The table below lists the maximum gap near the Fermi level and outward shift of the neighbours of 11 point defects in crystals that contain scandium. All values were calculated with PBEsol in Quantum ESPRESSO.

| crystal | crystal structure | defect | max. gap near the Fermi level (eV) | mean outward shift of neighbours (Å) |
|---|---|---|---|---|
| ScInO3 | R-3 | Sc vacancy, cell of 39 atoms | 3.019 | 0.21 |
| YSc4N5 | R-3m | N vacancy (site 2 of 3), cell of 29 atoms | 0.441 | 0.11 |
| YScN2 | P3m1 | N vacancy (site 1 of 6), cell of 35 atoms | 0.355 | 0.11 |
| ScN | zinc blende | N vacancy, cell of 31 atoms | 0.976 | 0.07 |
| Y2Sc3AlN6 | Cm | N vacancy (next to 1 Sc and 4 Y), cell of 35 atoms | 0.389 | 0.05 |
| YScGaN3 | P3m1 | N vacancy (next to 3 Sc and 3 Y), cell of 23 atoms | 0.444 | 0.05 |
| Sc2AlInO6 | R3 | In-on-Sc antisite (site 1 of 2), cell of 40 atoms | 3.535 | 0.05 |
| ScGaIn2O6 | R3 | In-on-Sc antisite, cell of 40 atoms | 2.184 | 0.05 |
| MgSc4ZnS8 | F-43m | Zn-on-Sc antisite, cell of 28 atoms | 1.012 | -0.03 |
| ScCu3Se3 | R-3 | Sc vacancy, cell of 27 atoms | 0.553 | -0.06 |
| YScInN3 | Imm2 | Sc-on-Y antisite, cell of 30 atoms | 1.127 | -0.07 |

The maximum gap near the Fermi level ranged from 0.355 eV for the N vacancy in YScN2 to 3.535 eV for the In-on-Sc antisite in Sc2AlInO6. Ordering the crystals by outward shift of the neighbours did not bring their maximum gap near the Fermi level into any evident pattern. The 3 crystals that contain oxygen had a mean maximum gap near the Fermi level of 2.913 eV, against 0.662 eV for the others.